# Overview of formation energy and density of states near the Fermi level in crystals that contain silicon

The values below are formation energy and density of states near the Fermi level of 9 crystals that contain silicon, computed with r2SCAN as implemented in VASP 6.6.1. Unlike the other columns, the mean atomic mass comes directly from the formula, not from the calculations.

| crystal | structure | formation energy (eV/atom) | DOS within 0.2 eV of the Fermi level (states/eV per atom) | mean atomic mass (u) |
|---|---|---|---|---|
| Au3Si | Fm-3m | 0.2413 | 0.18 | 154.7 |
| Ta2SiC | Pmc2_1 | -0.1851 | 0.29 | 100.5 |
| SiGe4Sn5 | Cm | 0.0695 | 0.03 | 91.2 |
| WSi2 | I4/mmm | -0.3037 | 0.07 | 80.0 |
| Rh3Si2Se2 | R-3m | -0.2071 | 0.42 | 74.7 |
| NiIr2Si6 | I4/mmm | -0.4914 | 0.25 | 68.0 |
| Si2Sn | P-3m1 | 0.2109 | 0.22 | 58.3 |
| LiRh2Si2 | P4/mbm | -0.7903 | 0.21 | 53.8 |
| NbSi2 | P6_422 | -0.5340 | 0.35 | 49.7 |

- The mean atomic mass generally follows the formation energy: a higher formation energy mostly comes with a higher mean atomic mass.
- Against this tendency, Si2Sn combines a higher formation energy than WSi2 (0.2109 eV/atom against -0.3037 eV/atom) with a mean atomic mass that is lower (58.3 u against 80.0 u).
- The highest formation energy in the table belongs to Au3Si (0.2413 eV/atom), the lowest to LiRh2Si2 (-0.7903 eV/atom).